# Crystals of space group P6/mmm: calculated Poisson's ratio, volume per atom and shear modulus

Here we compare 8 crystals of space group P6/mmm in terms of their Poisson's ratio, volume per atom and shear modulus. The values were computed with PET-MAD-S 1.6, using UPET 0.3.1.

```json
[
  {"crystal": "Zr3NbB8", "Poisson's ratio": 0.1274, "volume per atom (Å³)": 10.017, "shear modulus (GPa)": 190},
  {"crystal": "MoB2", "Poisson's ratio": 0.2326, "volume per atom (Å³)": 8.757, "shear modulus (GPa)": 142},
  {"crystal": "LiMgC12", "Poisson's ratio": 0.2308, "volume per atom (Å³)": 8.559, "shear modulus (GPa)": 93},
  {"crystal": "Ti4Al3", "Poisson's ratio": 0.1927, "volume per atom (Å³)": 16.236, "shear modulus (GPa)": 83},
  {"crystal": "YGa2", "Poisson's ratio": 0.2431, "volume per atom (Å³)": 20.686, "shear modulus (GPa)": 46},
  {"crystal": "WS3", "Poisson's ratio": 0.2965, "volume per atom (Å³)": 27.090, "shear modulus (GPa)": 40},
  {"crystal": "YPb2", "Poisson's ratio": 0.4210, "volume per atom (Å³)": 29.052, "shear modulus (GPa)": 9},
  {"crystal": "In", "Poisson's ratio": 0.4209, "volume per atom (Å³)": 26.320, "shear modulus (GPa)": 6}
]
```

Crystals with a higher shear modulus mostly show a smaller volume per atom, even if a few do not follow this pattern. Compare Zr3NbB8 with LiMgC12. Although Zr3NbB8 has the higher shear modulus (190 GPa versus 93 GPa), its volume per atom of 10.017 Å³ is larger than that of LiMgC12, which is 8.559 Å³. Of the crystals in the table, YPb2 has the largest volume per atom, at 29.052 Å³, and LiMgC12 the smallest, at 8.559 Å³.